The following values are calculated, not measured: net spin moments per atom for 15 crystals that contain nickel, obtained with HSE06 in the unnamed plane-wave code. Structural relaxation was carried out separately, with PBEsol, prior to these calculations. Unlike the other columns, the mean atomic mass is taken from the formula rather than from any calculation.

| crystal | net moment per atom (μB) | mean atomic mass (u) |
|---|---|---|
| Cd2Co3Ni3N2 (Pmmm) | 0.444 | 61 |
| TiNi4PbO8 (F-43m) | 0.571 | 44 |
| GdNiSb (half-Heusler) | 2.334 | 113 |
| Fe2NiPd5 (I4/mmm) | 1.244 | 88 |
| DyNiSb (half-Heusler) | 1.671 | 114 |
| Fe2Ni5Pd (I4/mmm) | 1.471 | 64 |
| ZnCdNi4O8 (F-43m) | 0.286 | 39 |
| Ni3SeO6 (R3) | 0.600 | 35 |
| VNiSbO6 (Cc) | 0.222 | 36 |
| Co3Ni4Cu (P2/m) | 1.110 | 59 |
| Ni3TeO6 (R3) | 0.600 | 40 |
| Al4Co3Ni2Ru3 (P2/m) | 0.485 | 59 |
| MnGaNi (P6_3/mmc) | 1.423 | 61 |
| VNiBiO6 (Cc) | 0.222 | 46 |
| NiCO3 (R-3c) | 0.400 | 24 |

The 7 crystals that contain oxygen have a mean net spin moment per atom of 0.414 μB, against 1.273 μB for the others. On the whole, the net spin moment per atom follows the mean atomic mass: where the mean atomic mass is higher, the net spin moment per atom is usually larger too. This does not hold for VNiBiO6 and Ni3SeO6. Although the mean atomic mass of VNiBiO6 is higher (46 u compared with 35 u), its net spin moment per atom is smaller (0.222 μB compared with 0.600 μB). Whether each of these crystals can be synthesised is not something these calculations reveal, and some of them exist only on paper.